Below are Poisson's ratio and density for 7 crystals of space group Cmmm. All numbers come from our own PBEsol calculations in VASP 6.6.1.

\begin{tabular}{lrr}
\hline
crystal & Poisson's ratio & density (g/cm³) \\
\hline
ZrTa & 0.387 & 11.6 \\
ScSbO4 & 0.287 & 5.4 \\
Y3AlN4 & 0.249 & 5.6 \\
Mg5ZnSe6 & 0.232 & 4.6 \\
Y3GaN4 & 0.266 & 6.1 \\
Y3InN4 & 0.243 & 6.5 \\
Ti6Co2NiW3 & 0.348 & 9.9 \\
\hline
\end{tabular}

The table shows the Poisson's ratio mostly following the density: higher density, higher Poisson's ratio. Y3InN4 and ScSbO4 do not fit the tendency. With the higher density (6.5 g/cm³ against 5.4 g/cm³), Y3InN4 still has the lower Poisson's ratio (0.243 against 0.287). The 3 crystals that contain yttrium have a mean Poisson's ratio of 0.253. The others average 0.314.